Calculated longitudinal speed of sound, Poisson's ratio and Debye temperature of crystals of space group P4/mmm

The following table holds the longitudinal speed of sound, Poisson's ratio and Debye temperature of 8 crystals of space group P4/mmm. The values come from calculations in VASP with GAM.

| crystal | longitudinal speed of sound (km/s) | Poisson's ratio | elastic Debye temperature (K) |
|---|---|---|---|
| NbAl3Ni2 | 6.8 | 0.2506 | 548 |
| TaAl3Ni2 | 6.1 | 0.2520 | 485 |
| CrIr | 5.9 | 0.2200 | 498 |
| VIr | 5.5 | 0.2669 | 431 |
| SrCa2AsN | 5.4 | 0.1659 | 389 |
| SrCa2SbN | 5.0 | 0.1651 | 352 |
| NiPt2Sn | 4.3 | 0.2747 | 321 |
| HfIr | 4.1 | 0.3310 | 265 |

In most cases, a higher longitudinal speed of sound goes with a higher Debye temperature. Compared with CrIr, TaAl3Ni2 has a higher longitudinal speed of sound (6.1 km/s against 5.9 km/s) but a Debye temperature that is lower (485 K against 498 K). This pair runs against the tendency. Of all entries, NbAl3Ni2 has the highest Debye temperature (548 K) and HfIr the lowest Debye temperature (265 K).